The table below lists the mean nearest-neighbour distance, density and formation energy of 10 crystals that contain silicon, calculated with SevenNet-l3i5 in SevenNet.

| crystal | structure | mean nearest-neighbour distance (Å) | density (g/cm³) | formation energy (eV/atom) |
|---|---|---|---|---|
| MgIr2Si | Heusler | 2.614 | 13.2 | -0.534 |
| HfCoIrSi2 | Cmme | 2.407 | 11.2 | -0.841 |
| Ni2PtIrSi4 | Pm | 2.357 | 9.4 | -0.611 |
| VPtSi | half-Heusler | 2.521 | 9.2 | -0.463 |
| Pd3PtSi4 | P4mm | 2.474 | 8.9 | -0.493 |
| Ni2Pd2SiGe3 | Pm | 2.377 | 8.0 | -0.407 |
| Co8Si7Ge | R3 | 2.327 | 6.9 | -0.579 |
| SiGe5 | I-4m2 | 2.456 | 4.7 | 0.002 |
| Si4Ge3C | P3m1 | 2.219 | 3.8 | 0.257 |
| TiSiCO6 | P2 | 1.509 | 2.5 | -2.198 |

On the whole, the mean nearest-neighbour distance is larger where the density is higher. Compare Ni2PtIrSi4 with SiGe5: Ni2PtIrSi4 has the higher density (9.4 g/cm³ against 4.7 g/cm³) but the smaller mean nearest-neighbour distance (2.357 Å against 2.456 Å). The 3 crystals that contain iridium have a mean density of 11.3 g/cm³, compared with 6.3 g/cm³ for the others. The density ranges from 2.5 g/cm³ for TiSiCO6 to 13.2 g/cm³ for MgIr2Si.